## Table of formation energy and mean nearest-neighbour distance for crystals of three elements

Calculations with PBE in the unnamed plane-wave code give the formation energy and mean nearest-neighbour distance of the 7 crystals of three elements listed below.

| crystal | structure | formation energy (eV/atom) | mean nearest-neighbour distance (Å) |
|---|---|---|---|
| ScPO4 | I-4 | -2.8250 | 1.61 |
| CoNi2B3 | C2/m | -0.2904 | 1.94 |
| Co4NiRh2 | Imm2 | 0.0512 | 2.47 |
| Ga5In3Sb8 | Pm | -0.1285 | 2.72 |
| Y2In8Co | P4/mmm | -0.3162 | 3.01 |
| Sr3BiP | P-6m2 | -0.7736 | 3.07 |
| Rb3Na2Br5 | I4/mmm | -1.7035 | 3.22 |

For these crystals, the mean nearest-neighbour distance and the formation energy appear unrelated. A mean formation energy of -0.1851 eV/atom holds for the 3 crystals that contain cobalt, against -1.3577 eV/atom for the rest.